Listed here are 6 crystals that contain titanium together with their net spin moment per atom and density of states near the Fermi level, which were computed with PBE using CP2K 2026.2. Unlike the other columns, the mean atomic mass is derived from the formula rather than calculated.

```
crystal      structure  net moment per atom (μB)  mean atomic mass (u)  DOS within 0.2 eV of the Fermi level (states/eV per atom)
TiPbN2           P-6m2                      0.26                  70.8                                                      0.684
TiCrSe2          P-3m1                      0.98                  64.5                                                      0.558
Ti2Nb2Co5Ni     P4/mmm                      0.48                  63.5                                                      0.967
KTiSO             Pmm2                      0.25                  33.8                                                      0.431
LaTiAl2O6        P-3m1                      0.10                  33.7                                                      0.372
LaTiAl2O6          R32                      0.10                  33.7                                                      0.293
```

The mean atomic mass and the net spin moment per atom tend to rise together: where the mean atomic mass is higher, the net spin moment per atom is mostly larger too. TiPbN2 and TiCrSe2 go against this: TiPbN2 has the higher mean atomic mass of the two (70.8 u against 64.5 u), yet its net spin moment per atom is smaller (0.26 μB against 0.98 μB).